### Distance to the site's neighbours and change in volume per atom for a set of point defects in crystals that contain iron

For 21 point defects in crystals that contain iron, the table gives distance to the site's neighbours and change in volume per atom. The values come from PET-OMat-S calculations run in UPET.

| crystal | crystal structure | defect | mean distance to neighbours (Å) | change in volume (%) |
|---|---|---|---|---|
| Na2FeO4 | Cmcm | 25% Mg | 2.1176 | −8.922 |
| InFe3C | Pm-3m | 25% Al | 2.6394 | −2.466 |
| TiFeO3 | R3c | Mg-doped, cell of 40 atoms | 2.1216 | −0.392 |
| MnFe2Ni5Pd4 | Pmm2 | 10% Co | 2.5937 | −0.021 |
| Fe3Co | Pmma | 12.5% Ni | 2.4788 | 0.066 |
| GaFe3 | Fm-3m | Co-doped, cell of 32 atoms | 2.4770 | 0.110 |
| AlInFe2Co4 | R-3m | 12.5% Cr | 2.6967 | 0.128 |
| Zr2V3Fe | R-3m | Na-doped, cell of 24 atoms | 3.0740 | 0.199 |
| FeNiPt2 | P4/mmm | 12.5% Mn | 2.7034 | 0.255 |
| FePd3 | Cu3Au type | Ru-doped, cell of 32 atoms | 2.7649 | 0.367 |
| FeCo2Ni | P4/mmm | 25% Al | 2.5223 | 0.482 |
| MnFe3Ni2 | P4/mmm | 12.5% Cu | 2.5250 | 0.533 |
| Fe2Ni9Pt | P4/mmm | 11.1% Cu | 2.5301 | 0.861 |
| Ga3Fe | P4_2/mnm | 12.5% Cu | 2.5509 | 0.903 |
| Fe3Pt | Cu3Au type | 12.5% Pb | 2.7146 | 1.292 |
| Fe3N | P6_322 | 25% B | 1.9740 | 1.353 |
| Ba2NbFeO6 | P4/mmm | 8.33% F | 2.2296 | 1.361 |
| FeTeS | Pmn2_1 | 25% Bi | 2.6089 | 1.373 |
| FeNi3 | Cu3Au type | Ir-doped, cell of 32 atoms | 2.5443 | 1.442 |
| Fe2Co3Ni3 | P-4m2 | 16.7% Pd | 2.5565 | 3.144 |
| FeCo2 | P-3m1 | 25% Pt | 2.5697 | 3.905 |

Sorting the table by distance to the site's neighbours leaves the change in volume per atom without any clear pattern.